For 7 films that contain oxygen I have computed the electron affinity and minimum direct gap with WC, using GPAW 26.7.0. The results are collected in the table below. I did not relax the structures with the method used for the properties but beforehand, with PBE.

| crystal | crystal structure | film | electron affinity (eV) | minimum direct gap (eV) |
|---|---|---|---|---|
| SiSnSeO3(100) | – | 9 Å, Se at the surface | 4.6 | 0.473 |
| Mg3Si3S2O7(001) | – | 7 Å, S at the surface | 4.3 | 1.714 |
| Rh2O3(0001) | R-3c | 7.0 Å | 4.6 | 0.324 |
| Si5Se2O8(0001) | – | 9 Å, Se at the surface | 4.1 | 2.356 |
| Si5S2O8(0001) | – | 9 Å, S at the surface | 4.3 | 2.849 |
| NbAlO4(001) | C2/m | 18.7 Å | 4.0 | 3.064 |
| SnO2(0001) | P3_221 | 10.6 Å | 5.8 | 1.731 |

On the whole, crystals with a larger minimum direct gap have a smaller electron affinity, although there are exceptions. Consider SnO2(0001) and SiSnSeO3(100). The minimum direct gap is 1.731 eV for SnO2(0001) and 0.473 eV for SiSnSeO3(100), so SnO2(0001) has the larger minimum direct gap. Its electron affinity, however, is larger: 5.8 eV, as against 4.6 eV. Of the crystals in the table, SnO2(0001) has the largest electron affinity, 5.8 eV, and NbAlO4(001) the smallest, 4.0 eV.